**The formation energy, mean nearest-neighbour distance and density of crystals of space group Pmmm**

The calculations cover 9 crystals of space group Pmmm. They were run with PET-OMat-S in UPET. The table collects the resulting formation energy, mean nearest-neighbour distance and density.

| crystal | formation energy (eV/atom) | mean nearest-neighbour distance (Å) | density (g/cm³) |
|---|---|---|---|
| YAl3N4 | -1.137 | 2.09 | 4.6 |
| YSc2N3 | -1.847 | 2.30 | 4.8 |
| SiGeSn2Te8 | 0.153 | 2.82 | 5.6 |
| NbVSi2 | -0.275 | 2.55 | 5.7 |
| Al3NiRu2 | -0.701 | 2.54 | 7.2 |
| Zr2HfMoB8 | -0.831 | 2.03 | 7.7 |
| MnFe2Ni5Pd4 | -0.102 | 2.57 | 9.6 |
| Fe2CoAu | 0.079 | 2.48 | 11.5 |
| Mn2CuIr | 0.002 | 2.58 | 11.8 |

The formation energy is highest for SiGeSn2Te8 (0.153 eV/atom). It is lowest for YSc2N3 (-1.847 eV/atom). A higher formation energy usually means a larger mean nearest-neighbour distance in this table. The link is a tendency, not an exact one.

Compare Zr2HfMoB8 with YSc2N3. The formation energy of Zr2HfMoB8 is higher, -0.831 eV/atom against -1.847 eV/atom. But the mean nearest-neighbour distance of Zr2HfMoB8 is smaller, 2.03 Å against 2.30 Å. Likewise, compare Fe2CoAu with NbVSi2. The formation energy of Fe2CoAu is 0.079 eV/atom, and that of NbVSi2 is -0.275 eV/atom. The higher formation energy belongs to Fe2CoAu. The mean nearest-neighbour distance of Fe2CoAu is nevertheless smaller, with 2.48 Å against 2.55 Å. A caution applies here. The calculations say nothing about whether each crystal can be made. Some are known only on paper.